The table below lists the ionisation energy, band gap and electron affinity of 8 films that contain aluminium, all calculated with PBE in ABINIT 10.8.3. The geometries were taken from an earlier relaxation performed with PBEsol.

```
crystal         crystal structure                    film  ionisation energy (eV)  band gap (eV)  electron affinity (eV)
Al2Si2O7(001)                C2/c                   8.8 Å                     6.9           4.77                    2.14
Al2O3(0001)                  R-3c                  10.8 Å                     6.6           4.86                    1.70
AlH3(010)                    Pnnm                  11.0 Å                     6.3           2.91                    3.36
AlGa2P3(11-20)               P3m1                   3.9 Å                     5.7           1.95                    3.76
AlN(110)              zinc blende                   9.3 Å                     5.7           2.63                    3.03
AlP(110)              zinc blende                   5.8 Å                     5.6           0.38                    5.20
Al3InO6(0001)                   –  9 Å, In at the surface                     4.5           2.11                    2.41
Sc5AlN6(10-10)               P31m                   5.4 Å                     3.0           0.93                    2.10
```

The band gaps and ionisation energies broadly follow each other: where the band gap is larger, the ionisation energy is mostly higher too. A case that does not fit is the comparison of Al2O3(0001) (band gap 4.86 eV, ionisation energy 6.6 eV) with Al2Si2O7(001) (band gap 4.77 eV, ionisation energy 6.9 eV), where the larger band gap is accompanied by a lower ionisation energy. Of all entries, Al2Si2O7(001) shows the highest ionisation energy (6.9 eV). At the other end stands Sc5AlN6(10-10), with 3.0 eV.